Listed below are 18 films with (111) faces together with their mean nearest-neighbour distance and density of states near the Fermi level. These quantities were computed with r2SCAN, and the calculations were run in GPAW.

| crystal | crystal structure | film | mean nearest-neighbour distance (Å) | DOS within 0.2 eV of the Fermi level (states/eV per atom) |
|---|---|---|---|---|
| ScTi2(111) | – | 8 Å, Ti at the surface | 3.11 | 1.155 |
| CoSi2(111) | fluorite | 18.4 Å | 2.30 | 0.462 |
| ScZr2(111) | – | 8 Å, Zr at the surface | 3.16 | 2.371 |
| V(111) | – | 8 Å, V at the surface | 2.44 | 1.587 |
| Sc(111) | – | 8 Å, Sc at the surface | 3.25 | 2.092 |
| CuAg(111) | – | 9 Å, Cu at the surface | 2.67 | 0.297 |
| Al2Au(111) | antifluorite | 6.9 Å | 2.57 | 0.568 |
| Zr(111) | fcc | 12.9 Å | 3.11 | 1.393 |
| SnSb2(111) | – | 8 Å, Sb at the surface | 3.34 | 0.553 |
| Ga2Au(111) | antifluorite | 14.0 Å | 2.63 | 0.376 |
| Al(111) | fcc | 9.3 Å | 2.82 | 0.457 |
| V7W2(111) | – | 8 Å, W at the surface | 2.47 | 1.049 |
| Ge(111) | Pm-3m | 9.2 Å | 2.59 | 0.668 |
| Ta2V7(111) | – | 8 Å, Ta at the surface | 2.54 | 1.492 |
| YIn3(111) | Cu3Au type | 5.3 Å | 3.03 | 0.702 |
| Rh(111) | fcc | 8.9 Å | 2.67 | 1.501 |
| Sn(111) | – | 8 Å, Sn at the surface | 3.20 | 0.613 |
| Ge2Sn(111) | – | 8 Å, Ge at the surface | 2.95 | 0.338 |

The values of the density of states near the Fermi level span the interval between 0.297 states/eV per atom, found for CuAg(111), and 2.371 states/eV per atom, found for ScZr2(111). In the present set, the density of states near the Fermi level offers no clear indication of the mean nearest-neighbour distance. Among the crystals in the table, 3 contain scandium. Their mean density of states near the Fermi level is 1.873 states/eV per atom, compared with 0.804 states/eV per atom for the remainder.